We calculated the minimum direct gaps for 10 crystals of space group P3m1 with PBEsol in FLEUR, and the results are listed below. Keep in mind that the structures were first relaxed with r2SCAN, and only then were the values calculated with another method. The mean atomic mass only depends on which atoms are in the formula, so it is not part of the calculated results.

```
crystal   mean atomic mass (u)  minimum direct gap (eV)
AlGa2As3                  65.2                    0.701
GaAlAs2                   61.6                    0.701
LaAlO3                    42.8                    2.619
Zn3TeS2                   64.6                    0.220
SrAlGeH                   47.1                    1.303
MgTiN2                    25.0                    1.791
MgHfN2                    57.7                    3.156
AlGa5As6                  68.8                    0.537
SnC                       65.4                    0.793
MgZrN2                    35.9                    2.918
```

There is a tendency here: a larger minimum direct gap usually goes along with a lower mean atomic mass. Here is one case that does not fit: the minimum direct gap is 3.156 eV for MgHfN2 and 1.791 eV for MgTiN2, while the mean atomic mass is 57.7 u for MgHfN2 and 25.0 u for MgTiN2, so MgHfN2 has the higher mean atomic mass of the two.

The largest minimum direct gap belongs to MgHfN2 (3.156 eV), and the smallest to Zn3TeS2 (0.220 eV). In the series MgTiN2 1.791 eV, MgZrN2 2.918 eV, MgHfN2 3.156 eV, one element moves down its group step by step, and the minimum direct gap increases with each step.